Calculated surface energy, work function and mean nearest-neighbour distance for 9 films that contain germanium follow. Method: PBEsol, program: GPAW 26.7.0.

```
crystal,crystal structure,film,surface energy (J/m²),work function (eV),mean nearest-neighbour distance (Å)
ScAgGe(10-10),P-62m,19.7 Å,1.49,3.9,2.669
AuGe2(311),fluorite,3.7 Å,0.84,4.8,2.435
WMoGe4(110),Cmme,8.1 Å,2.01,4.7,2.533
NbReGe4(100),C2/m,12.4 Å,1.50,4.9,2.635
Ni2Ge(010),Pnma,7.6 Å,1.83,4.9,2.357
BaGe2(110),I4_1/amd,8.3 Å,0.62,3.2,2.745
SrCu2Ge2(100),I4/mmm,6.3 Å,1.15,3.9,2.562
Ca2Ge(010),Pnma,7.2 Å,0.86,3.3,2.889
Ta2NbSi3Ge3(001),C2,13.3 Å,2.29,4.5,2.561
```

Ca2Ge(010) has the largest mean nearest-neighbour distance, 2.889 Å. Ni2Ge(010) has the smallest, 2.357 Å. Mean nearest-neighbour distance and work function tend to move in opposite directions: where mean nearest-neighbour distance is larger, work function is usually smaller. NbReGe4(100) and WMoGe4(110) go against this tendency. NbReGe4(100) has the larger mean nearest-neighbour distance (2.635 Å against 2.533 Å), yet its work function is larger: 4.9 eV against 4.7 eV.